The table lists the bulk modulus and band gap of 14 crystals that contain selenium, calculated with PBEsol in VASP 6.6.1.

```
crystal             bulk modulus (GPa)  band gap (eV)
HfSnSe2S2 (C2)                      12           0.98
K2Li2SeS (Imma)                     28           2.82
CsLaSe2 (R-3m)                      35           2.05
Ba3PbSe4 (Pm-3m)                    42           1.54
MgSnSeC (R3m)                       50           0.00
SrPb3Se4 (Pm-3m)                    51           0.31
MgCd4Se5 (I-4m2)                    51           0.81
MgZnSe2 (R3m)                       55           1.57
Zn6Te3SeS2 (P31m)                   59           0.32
Ga4Ag2As2Se3S (C2)                  64           0.00
Ge3PbSe4 (Pm-3m)                    66           0.00
SbSe3 (P4/mmm)                      75           0.00
Sc4Se3N (Pm-3m)                    107           0.00
CoSe2 (Pa-3)                       130           0.00
```

A larger band gap tends to go with a lower bulk modulus. One exception is Zn6Te3SeS2. Its band gap is larger than that of MgSnSeC, 0.32 eV against 0.00 eV, but its bulk modulus is higher, 59 GPa against 50 GPa. CsLaSe2 is a further exception: its band gap is larger than that of HfSnSe2S2 (2.05 eV against 0.98 eV), yet its bulk modulus is higher (35 GPa against 12 GPa).

Band gaps from PBEsol usually lie below experiment.